## Calculated density and lattice parameter a for crystals of space group Pnma that contain ruthenium

Below are the density and lattice parameter a of 8 crystals of space group Pnma that contain ruthenium. None of these numbers are measured. They come from PET-OMat-S calculations done in UPET 0.3.1.

| crystal | density (g/cm³) | a (Å) |
|---|---|---|
| Y3Ru | 5.701 | 7.325 |
| DyRuSi | 8.996 | 7.023 |
| ZrRuP | 8.032 | 6.486 |
| RuGe | 9.597 | 5.989 |
| RuAs | 9.451 | 5.730 |
| SrRuO3 | 6.319 | 5.587 |
| Ru2Si | 9.623 | 5.271 |
| Al2Ru | 6.075 | 5.088 |

I could not see any consistent connection between the lattice parameters a and the densities in this set. Of all the entries, Y3Ru comes out with the largest lattice parameter a (7.325 Å) and Al2Ru with the smallest (5.088 Å).